Crystals that contain molybdenum: volume per atom and density of states near the Fermi level

Below are SCAN+rVV10 results for 15 crystals that contain molybdenum. The calculations were run in VASP 6.6.1 and give the volume per atom and density of states near the Fermi level of each crystal.

<table>
<tr><th>crystal</th><th>structure</th><th>volume per atom (Å³)</th><th>DOS within 0.2 eV of the Fermi level (states/eV per atom)</th></tr>
<tr><td>MoB</td><td>I4_1/amd</td><td>10.231</td><td>0.305</td></tr>
<tr><td>MoC</td><td>P6_3/mmc</td><td>10.355</td><td>0.323</td></tr>
<tr><td>Mo4C3</td><td>Cmmm</td><td>11.075</td><td>0.393</td></tr>
<tr><td>MoO2</td><td>P4_2/mnm</td><td>11.368</td><td>0.196</td></tr>
<tr><td>WMoSi4</td><td>P4/mmm</td><td>13.268</td><td>0.067</td></tr>
<tr><td>TiMoSi4</td><td>P4/mmm</td><td>13.629</td><td>0.314</td></tr>
<tr><td>NbMoSi4</td><td>P4/mmm</td><td>13.884</td><td>0.230</td></tr>
<tr><td>Zn6Mo</td><td>Fm-3m</td><td>15.471</td><td>0.575</td></tr>
<tr><td>WMo</td><td>Cmmm</td><td>15.584</td><td>0.482</td></tr>
<tr><td>TiMo</td><td>Cmmm</td><td>15.663</td><td>1.107</td></tr>
<tr><td>TaW5Mo2</td><td>I4/mmm</td><td>15.759</td><td>0.439</td></tr>
<tr><td>TaMo</td><td>Cmmm</td><td>16.384</td><td>0.664</td></tr>
<tr><td>NbMo</td><td>Cmmm</td><td>16.484</td><td>0.593</td></tr>
<tr><td>Ga6Mo</td><td>Fm-3m</td><td>16.569</td><td>0.804</td></tr>
<tr><td>Ta3Mo</td><td>Fm-3m</td><td>16.865</td><td>1.011</td></tr>
</table>

- Of all crystals listed, Ta3Mo has the largest volume per atom (16.865 Å³). MoB has the smallest volume per atom (10.231 Å³).
- The volume per atom generally increases with the density of states near the Fermi level. This holds for most, though not necessarily all, of the crystals.
- Compare Mo4C3 with NbMoSi4. The density of states near the Fermi level is 0.393 states/eV per atom for Mo4C3 and 0.230 states/eV per atom for NbMoSi4. The volume per atom, however, is 11.075 Å³ for Mo4C3 and 13.884 Å³ for NbMoSi4, so that of Mo4C3 is smaller.
- Splitting the table helps here. The 3 crystals that contain tantalum average 16.336 Å³ in volume per atom, and the rest average 13.632 Å³.